**Worked example on films that contain titanium: work function and surface energy**

We calculated the work function and surface energy for 10 films that contain titanium with r2SCAN in GPAW. The results are given in the table.

```
crystal       crystal structure    film  work function (eV)  surface energy (J/m²)
Ti3Sn(0001)            P6_3/mmc   7.0 Å                4.25                  1.766
Ti4VN5(001)                Immm  14.8 Å                3.02                  2.937
Ti2CuRu(110)             P4/mmm   6.5 Å                4.38                  2.082
TiH2(111)              fluorite  12.6 Å                4.07                  1.337
ZrTi2(11-20)              P-6m2  11.7 Å                4.31                  2.046
TiFe2Si(110)            Heusler   9.9 Å                4.41                  2.967
TiSiGe(100)                Fdd2   3.7 Å                4.03                  1.629
TiRuO4(001)              P2_1/c   9.7 Å                5.73                  1.356
TiAl(101)                P4/mmm   4.6 Å                4.39                  1.898
Ti2AlCu(110)               Pmmm   9.2 Å                4.35                  1.887
```

The surface energy was highest for TiFe2Si(110) and lowest for TiH2(111), with values of 2.967 J/m² and 1.337 J/m². Knowing the surface energy of a crystal in this set did not tell us much about its work function. For TiH2(111) and TiRuO4(001), the surface energy hardly differed (1.337 J/m² against 1.356 J/m²), yet the work function was 4.07 eV for the first and 5.73 eV for the second.